## Band gap, lattice parameter a and density for crystals of space group Pmn2_1 that contain tellurium

Set: 8 crystals of space group Pmn2_1 that contain tellurium. Quantities: band gap, lattice parameter a and density. Source: PBE calculations in GPAW. Mean atomic mass is a property of the formula, not an output of the calculations.

| crystal | band gap (eV) | a (Å) | mean atomic mass (u) | density (g/cm³) |
|---|---|---|---|---|
| OsSnTe | 0.5 | 3.2604 | 145.51 | 10.84 |
| IrTeSe | 0.0 | 4.0015 | 132.93 | 9.96 |
| Ru2TeC | 0.0 | 3.0433 | 85.44 | 9.11 |
| RuTeSe | 0.4 | 3.9330 | 102.55 | 8.13 |
| FeTeSe | 0.2 | 3.7589 | 87.47 | 7.66 |
| CuAgAs2Te2 | 0.0 | 4.3076 | 96.08 | 5.78 |
| MnCdTe2 | 0.4 | 4.5852 | 105.64 | 5.20 |
| MgZnTe2 | 1.6 | 4.4615 | 86.22 | 4.50 |

The lattice parameter a is largest for MnCdTe2 and smallest for Ru2TeC. The two values are 4.5852 Å and 3.0433 Å. In most cases, where the lattice parameter a is larger, the density is lower. IrTeSe goes against this. Its lattice parameter a is larger than that of FeTeSe (4.0015 Å against 3.7589 Å). Yet its density is higher (9.96 g/cm³ against 7.66 g/cm³).

PBE usually gives volumes slightly larger than measured ones. Densities therefore come out slightly too low.